For 7 crystals of space group Pm, the band gaps were computed with PBE in ABINIT, and the results appear in the table. All crystal structures had been relaxed beforehand using PBEsol. The column of mean atomic masses derived from the formulas, not from the calculations. With PBE, band gaps usually come out smaller than the measured ones. Not all of these crystals were necessarily makeable, and calculations like these could not tell. Some existed only on paper.

| crystal | band gap (eV) | mean atomic mass (u) |
|---|---|---|
| Ga3AlN4 | 2.42 | 37 |
| Pd4Si3Ge | 0.00 | 73 |
| ScAl2InN4 | 2.27 | 34 |
| TaNbO5 | 1.83 | 51 |
| NiPd4PtSi3 | 0.00 | 85 |
| ScAlIn2N4 | 1.06 | 45 |
| Al5GaP6 | 1.59 | 33 |

The mean atomic mass and the band gap tended to move in opposite directions in this table. A counterexample came from Ga3AlN4 and Al5GaP6: with 37 u the mean atomic mass of Ga3AlN4 was higher than the 33 u of Al5GaP6, but its band gap of 2.42 eV was larger than 1.59 eV.